Calculated gap between filled and empty levels, maximum atomic spin moment and distance to the site's neighbours of point defects in crystals that contain oxygen

The gap between filled and empty levels, maximum atomic spin moment and distance to the site's neighbours of 10 point defects in crystals that contain oxygen in this table come from r2SCAN calculations in the unnamed code.

```
crystal    crystal structure                      defect  gap between filled and empty levels (eV)  max. spin moment of an atom (μB)  mean distance to neighbours (Å)
PbO2                    Pa-3  In-doped, cell of 24 atoms                                       0.0                             0.107                           2.1886
Ta2O5                   Cmmm                    8.33% Pd                                       0.0                             0.313                           1.9659
GaAgO2                Pna2_1  Cd-doped, cell of 32 atoms                                       0.0                             0.131                           2.1639
ZrO2                P4_2/nmc  Au-doped, cell of 48 atoms                                       0.9                             0.354                           2.0046
GeBi2O5               Cmc2_1  Sb-doped, cell of 32 atoms                                       0.7                             0.207                           1.9794
Zr3HfO8                 Pmm2  Ta-doped, cell of 24 atoms                                       0.2                             0.371                           1.9942
Ti2FeCuO6                 R3  Ta-doped, cell of 40 atoms                                       0.0                             3.805                           1.9928
Ga2O3                   R-3c                     4.17% N                                       1.4                             0.604                           2.0326
SnO2                  rutile                    6.25% As                                       0.3                             0.446                           2.4434
TiNiO3                   R-3                      25% Cu                                       0.0                             1.669                           2.0834
```

Between the gap between filled and empty levels and the maximum atomic spin moment of these crystals no clear connection appears. Ta-doped Ti2FeCuO6 has the largest maximum atomic spin moment in the table, 3.805 μB, and In-doped PbO2 the smallest, 0.107 μB.